Survey of sheets that contain tellurium: minimum direct gap, ionisation energy and electron affinity

Below are 6 sheets that contain tellurium with their minimum direct gap, ionisation energy and electron affinity. Every value comes from an HSE03 calculation in VASP. The geometries are those obtained by relaxing each crystal with PBE+D3(BJ).

| crystal | form | minimum direct gap (eV) | ionisation energy (eV) | electron affinity (eV) |
|---|---|---|---|---|
| Bi3SbTe6 | 2 layers | 0.7 | 5.09 | 4.39 |
| Sb2Te3 | 3 layers | 0.4 | 4.71 | 4.33 |
| Bi2Te3 | 2 layers | 0.8 | 5.15 | 4.38 |
| BiSbTe3 | 2 layers | 0.7 | 4.97 | 4.35 |
| BiSb7Te12 | 2 layers | 0.6 | 4.76 | 4.20 |
| InTe | turned 180°, Te over In | 1.6 | 5.32 | 3.93 |

Bi3SbTe6 has the largest electron affinity in the table, 4.39 eV, and InTe has the smallest, at 3.93 eV. The electron affinity does not follow the minimum direct gap in any clear way within this set.